For 10 crystals of space group P-3m1 we calculated elastic constant C44, elastic constant C13 and longitudinal speed of sound with PET-OMat-S, using UPET, and collected the results in the table.

```
crystal	C44 (GPa)	C13 (GPa)	longitudinal speed of sound (km/s)
CoPtTe2	16.89	81	3.6
Cu2AuSn3	30.93	56	3.5
Nb2SiN3	149.05	141	8.2
MgPb2S3	41.50	44	3.9
TiCrWN3	93.43	237	6.5
YAlN2	113.09	73	7.7
Ta4V6SiPb	71.28	138	4.9
La2O3	54.99	79	5.0
ZrNbN2	118.30	185	7.5
Ta4V6GaSi	80.21	141	5.2
```

The elastic constant C44 ranges from 16.89 GPa for CoPtTe2 up to 149.05 GPa for Nb2SiN3. Crystals with a higher elastic constant C44 mostly have a higher longitudinal speed of sound as well. Compare Cu2AuSn3 with CoPtTe2. With 30.93 GPa, Cu2AuSn3 has a higher elastic constant C44 than CoPtTe2 (16.89 GPa), and still its longitudinal speed of sound of 3.5 km/s is lower than that of CoPtTe2, which is 3.6 km/s. The 4 crystals that contain nitrogen have a mean elastic constant C44 of 118.47 GPa. The others average 49.30 GPa.